Ionisation energy and electron affinity of films that contain germanium

The table holds the ionisation energy and electron affinity of 6 films that contain germanium. All values are my own calculations with PBEsol+D3(BJ), run in GPAW 26.7.0. I used structures relaxed with PBEsol as input for these calculations.

| crystal | crystal structure | film | ionisation energy (eV) | electron affinity (eV) |
|---|---|---|---|---|
| CaGeN2(110) | I-42d | 7.7 Å | 4.59 | 2.6 |
| Ge3Sn(11-20) | P3m1 | 8.3 Å, H-capped | 4.62 | 3.5 |
| Si2GeC(010) | Cm | 8.5 Å | 4.91 | 4.8 |
| SiGeO4(100) | C2/m | 8.7 Å | 6.15 | 6.1 |
| GeTe2O6(010) | P2_1/c | 10.3 Å | 6.60 | 4.2 |
| GeO2(100) | P4_12_12 | 7.5 Å | 7.55 | 4.9 |

The electron affinity ranges from 2.6 eV for CaGeN2(110) to 6.1 eV for SiGeO4(100). On the whole, the ionisation energy is higher where the electron affinity is larger. Compare Si2GeC(010) with GeTe2O6(010): the first has the larger electron affinity (4.8 eV against 4.2 eV) and still the lower ionisation energy (4.91 eV against 6.60 eV). For the 3 entries that contain oxygen, the mean electron affinity comes to 5.1 eV, compared with 3.6 eV for all others.